## Calculated minimum direct gap and ionisation energy for films that contain silicon

The table below gives the minimum direct gap and ionisation energy of 14 films that contain silicon, calculated with PBE in the unnamed plane-wave code.

```
crystal,crystal structure,film,minimum direct gap (eV),ionisation energy (eV)
Mg2ZnSi3N6(010),Cm,13.8 Å,1.192,4.527
Si3PbC4(11-20),P3m1,6.5 Å,0.402,4.361
SiO2(110),rutile,6.0 Å,4.111,8.108
Si2GeC(100),Pmn2_1,8.4 Å,0.493,4.866
Si2GeSn(11-20),P3m1,"6.1 Å, H-capped",2.029,5.044
Mg4SiGe(101),P4/mmm,14.5 Å,0.429,3.288
ZnSiN2(11-20),P3m1,13.8 Å,0.871,4.953
TiSiO4(100),Cmmm,12.6 Å,1.393,7.556
Si5Sn(11-20),P3m1,"8.0 Å, H-capped",1.203,4.710
MgSiP2(110),I-42d,16.2 Å,1.172,5.445
SiGe2Sn3C6(010),Cm,15.3 Å,0.658,4.980
LiSiNO(100),Pca2_1,13.1 Å,3.707,5.961
Ga2SiGeO7(010),Cm,4.1 Å,0.586,6.129
Al4SiC2(11-20),–,"7 Å, Si at the surface",0.567,4.145
```

Crystals with a larger minimum direct gap tend to have a higher ionisation energy as well. Compare Si5Sn(11-20) with Ga2SiGeO7(010): the minimum direct gap is 1.203 eV for Si5Sn(11-20) and 0.586 eV for Ga2SiGeO7(010), so Si5Sn(11-20) has the larger minimum direct gap. Its ionisation energy, however, is lower, 4.710 eV against 6.129 eV. Among these crystals, SiO2(110) has the highest ionisation energy (8.108 eV) and Mg4SiGe(101) the lowest (3.288 eV).